The table below gives the maximum atomic spin moment, density and mean nearest-neighbour distance for 8 crystals that contain tellurium, all of them calculated with rVV10 in the unnamed code.

| crystal | max. spin moment of an atom (μB) | density (g/cm³) | mean nearest-neighbour distance (Å) |
|---|---|---|---|
| Ti3ReTeS7 (P3m1) | 0.2 | 4.72 | 2.479 |
| V2TeSe2S (P3m1) | 1.2 | 5.37 | 2.511 |
| CrSiTe3 (R-3) | 3.0 | 5.41 | 2.560 |
| V2Te2SeS (Cm) | 0.8 | 5.67 | 2.517 |
| V2Ge2Te5 (P3m1) | 2.4 | 5.92 | 2.808 |
| TiHgSnTe4 (R3m) | 0.4 | 6.69 | 2.903 |
| MoTe2 (Pa-3) | 1.7 | 7.29 | 2.824 |
| ReTe2 (Pa-3) | 0.6 | 9.99 | 2.741 |

Crystals with a higher density tend to have a larger mean nearest-neighbour distance as well, although the trend is not strict. An exception is ReTe2: its density of 9.99 g/cm³ is higher than that of TiHgSnTe4 (6.69 g/cm³), but its mean nearest-neighbour distance is smaller, 2.741 Å compared with 2.903 Å. I find a mean density of 5.25 g/cm³ for the 3 crystals that contain sulfur, and of 7.06 g/cm³ for the rest.